## Mean nearest-neighbour distance, band gap and effective electron mass for crystals that contain hafnium

For 8 crystals that contain hafnium, the mean nearest-neighbour distance, band gap and effective electron mass were calculated in VASP 6.6.1 with r2SCAN+rVV10. The results are tabulated here. Unlike the other columns, the mean atomic mass follows directly from the formula.

| crystal | mean nearest-neighbour distance (Å) | band gap (eV) | mean atomic mass (u) | electron mass (mₑ) |
|---|---|---|---|---|
| HfSiO4 (P-6m2) | 1.691 | 5.169 | 45.10 | 0.653 |
| HfSiGeO6 (P2) | 1.693 | 4.928 | 41.69 | 0.603 |
| ZrHfGe2O8 (I-4m2) | 1.817 | 4.837 | 45.25 | 0.513 |
| ZrHfO4 (I-4m2) | 2.059 | 4.613 | 55.62 | 0.669 |
| HfO2 (fluorite) | 2.176 | 4.337 | 70.16 | 0.840 |
| ZrHfTi2O8 (P422) | 1.920 | 3.397 | 41.12 | 3.228 |
| Mg4HfN4 (P-43m) | 2.094 | 2.987 | 36.86 | 0.437 |
| HfPbO3 (cubic perovskite) | 2.225 | 2.899 | 86.74 | 0.281 |

For HfSiO4 the band gap is 5.169 eV, the largest band gap listed. For HfPbO3 it is 2.899 eV, the smallest band gap listed. A larger mean nearest-neighbour distance mostly goes with a smaller band gap in this table. ZrHfO4 runs against this: its mean nearest-neighbour distance is larger than that of ZrHfTi2O8 (2.059 Å against 1.920 Å), yet its band gap is larger (4.613 eV against 3.397 eV).